Here we look at 14 crystals of three elements. Their densities of states near the Fermi level were calculated with PBE+SOC, using FLEUR, and are collected in the table. These calculations start from structures that had already been relaxed with PBEsol. The mean atomic mass in the table is simply derived from the formula of each crystal.

| crystal | mean atomic mass (u) | DOS within 0.2 eV of the Fermi level (states/eV per atom) |
|---|---|---|
| ZrHfC2 (R-3m) | 73.43 | 0.14 |
| HfNbC2 (R-3m) | 73.85 | 0.31 |
| YAl2Si2 (P-3m1) | 39.81 | 0.32 |
| Li2InPb (Heusler) | 83.97 | 0.35 |
| HgPbTe2 (R-3m) | 165.75 | 0.36 |
| BaMoO3 (cubic perovskite) | 56.26 | 0.37 |
| Al2NiRh (P4/mmm) | 53.89 | 0.42 |
| TiMoC2 (P-3m1) | 41.96 | 0.50 |
| GaInSb2 (P4/mmm) | 107.02 | 0.52 |
| InTlBi2 (P4/mmm) | 184.29 | 0.53 |
| AlTlBi2 (P4/mmm) | 162.33 | 0.55 |
| BaIrO3 (cubic perovskite) | 75.51 | 0.61 |
| YNi2Si2 (I4/mmm) | 52.49 | 0.62 |
| Ti2CuRu (P4/mmm) | 65.09 | 0.97 |

Comparing the density of states near the Fermi level and the mean atomic mass column, we find no clear trend between them. A mean density of states near the Fermi level of 0.32 states/eV per atom is found for the 3 crystals that contain carbon, and one of 0.51 states/eV per atom for the rest. Compare GaInSb2 with InTlBi2. Their densities of states near the Fermi level are almost equal, 0.52 states/eV per atom and 0.53 states/eV per atom, while their mean atomic masses differ clearly: 107.02 u against 184.29 u. Of the crystals in the table, Ti2CuRu has the highest density of states near the Fermi level, 0.97 states/eV per atom, and ZrHfC2 the lowest, 0.14 states/eV per atom.